**Overview of lattice parameter a and formation energy for crystals of space group P-62m that contain germanium**

Below are 9 crystals of space group P-62m that contain germanium with their lattice parameter a and formation energy, as calculated in MACE with MACE-MPA-0.

```
crystal     a (Å)  formation energy (eV/atom)
Pt2Ge       6.680                     -0.3478
Fe6Ge2B     6.378                     -0.1467
CaCdGe      7.368                     -0.4938
NbMnGe      6.582                     -0.3689
Sc10Si3Ge3  7.933                     -0.8080
Fe6Ge2C     6.383                     -0.0043
TiCoGe      6.190                     -0.6078
Ni6Ge2P     6.133                     -0.3997
AlFe6Ge2    6.861                     -0.0724
```

The formation energy and the lattice parameter a show no obvious trend against each other in this set.